### Results for crystals of space group P4mm: volume per atom and density

The following table lists 6 crystals of space group P4mm together with their volume per atom and density, values that were obtained from PBE calculations carried out in VASP.

```json
[
  {"crystal": "LiGaI2", "volume per atom (Å³)": 42.85, "density (g/cm³)": 3.2},
  {"crystal": "Tl3ICl2", "volume per atom (Å³)": 40.15, "density (g/cm³)": 5.6},
  {"crystal": "Bi3SbO3", "volume per atom (Å³)": 21.09, "density (g/cm³)": 9.0},
  {"crystal": "B3C2Br", "volume per atom (Å³)": 13.99, "density (g/cm³)": 2.7},
  {"crystal": "InCu3O3", "volume per atom (Å³)": 13.13, "density (g/cm³)": 6.4},
  {"crystal": "B3As2", "volume per atom (Å³)": 12.86, "density (g/cm³)": 4.7}
]
```

For the crystals considered here, knowing the density says little about the volume per atom, as no consistent relation between them can be seen. For any crystal, the mean atomic mass divided by the volume per atom gives the density. Expressing the mass in u and the volume in Å³, a factor of 1.6605 converts this ratio to g/cm³.